The table lists the minimum direct gap and ionisation energy of 11 films with (100) faces, calculated with RPBE in VASP. The structures used here come from an earlier relaxation with PBEsol.

| crystal | crystal structure | film | minimum direct gap (eV) | ionisation energy (eV) |
|---|---|---|---|---|
| HfO2(100) | Pca2_1 | 5.2 Å | 4.2 | 7.2 |
| ZrSiO4(100) | I-4m2 | 3.7 Å | 4.2 | 7.2 |
| CdHgS2(100) | Pmn2_1 | 8.3 Å | 1.5 | 5.8 |
| YScO3(100) | C2/m | 5.8 Å | 3.7 | 5.5 |
| Zn2HgSe3(100) | Imm2 | 8.2 Å | 1.4 | 5.5 |
| In2TeS(100) | Pmn2_1 | 4.2 Å | 1.2 | 5.2 |
| BaIF(100) | P4/nmm | 6.9 Å | 3.1 | 4.7 |
| Si5Ge(100) | I-4m2 | 7.8 Å, H-capped | 1.2 | 4.7 |
| Al3Ga2Sb5(100) | C2 | 19.4 Å | 0.6 | 4.5 |
| Sr2MgB2S6(100) | C2/m | 14.5 Å | 1.6 | 4.4 |
| BaCa2As2(100) | Cmc2_1 | 9.3 Å | 0.6 | 2.9 |

The ionisation energy mostly follows the minimum direct gap: crystals with a larger minimum direct gap generally show a higher ionisation energy. Not every pair follows the tendency. Sr2MgB2S6(100) has the larger minimum direct gap (1.6 eV, compared with 1.2 eV for In2TeS(100)), yet its ionisation energy is lower (4.4 eV, compared with 5.2 eV). The 3 crystals that contain oxygen have a mean ionisation energy of 6.6 eV. For the others, the mean is 4.7 eV.